The table below summarises the maximum gap near the Fermi level and maximum atomic spin moment of 8 point defects in crystals that contain oxygen. All values were obtained from LDA calculations performed in SIESTA. Structural relaxation was carried out beforehand at the PBE level.

```
crystal   crystal structure                                             defect  max. gap near the Fermi level (eV)  max. spin moment of an atom (μB)
Ga2CdO4              spinel                         Zn-doped, cell of 28 atoms                                 1.1                               0.1
Ti3NiO6                  R3                         Mg-doped, cell of 40 atoms                                 0.4                               0.9
TiO2                 P3_121                          P-doped, cell of 27 atoms                                 0.9                               0.7
Y2O3                   R-3c                   H interstitial, cell of 31 atoms                                 2.2                               0.4
Sc2Si2O7               C2/m                         Ga-doped, cell of 33 atoms                                 4.0                               0.4
Cd2Sn3O8               C2/m  Cd-on-Sn antisite (site 2 of 2), cell of 26 atoms                                 0.6                               0.3
NaYC2O6                  C2                         Ga-doped, cell of 30 atoms                                 3.9                               0.5
MgO                   Pm-3n                         Sb-doped, cell of 24 atoms                                 1.9                               0.4
```

For the crystals listed, knowledge of the maximum gap near the Fermi level gives little indication of the maximum atomic spin moment. Of the crystals considered, Mg-doped Ti3NiO6 has the largest maximum atomic spin moment, at 0.9 μB, whereas Zn-doped Ga2CdO4 has the smallest, at 0.1 μB.